### Crystals of space group P4/mmm: volume per atom and transverse speed of sound

We calculated volume per atom and transverse speed of sound for 10 crystals of space group P4/mmm. The method was EAM. The program was LAMMPS 22 Jul 2025. The results are listed below.

| crystal | volume per atom (Å³) | transverse speed of sound (km/s) |
|---|---|---|
| CoCu | 11.43 | 2.6 |
| Ag3Au | 16.92 | 1.6 |
| Fe2CoNi4Pd | 11.71 | 2.5 |
| Fe2NiPt | 11.75 | 1.8 |
| Co5NiCu2 | 11.27 | 2.7 |
| TiTaCo2 | 14.03 | 2.1 |
| Fe4CoPd5 | 13.32 | 2.4 |
| Fe4CoNi5 | 11.25 | 2.6 |
| Fe4CoPt5 | 12.85 | 1.9 |
| Zr2TiAl | 20.68 | 2.1 |

The transverse speed of sound ranges from 1.6 km/s for Ag3Au to 2.7 km/s for Co5NiCu2. Crystals with a larger volume per atom mostly have a lower transverse speed of sound. TiTaCo2 and Fe2NiPt run against this tendency. The volume per atom of TiTaCo2 is larger, at 14.03 Å³ against 11.75 Å³. Yet its transverse speed of sound is higher, at 2.1 km/s against 1.8 km/s. Fe2CoNi4Pd and Fe2NiPt share almost the same volume per atom: 11.71 Å³ against 11.75 Å³. Their transverse speed of sound differs clearly: 2.5 km/s against 1.8 km/s. The 7 crystals that contain cobalt have a mean transverse speed of sound of 2.4 km/s. The others have a mean of 1.8 km/s. The series Fe4CoNi5 2.6 km/s, Fe4CoPd5 2.4 km/s, Fe4CoPt5 1.9 km/s replaces one element by the next one down its group. Each step lowers the transverse speed of sound.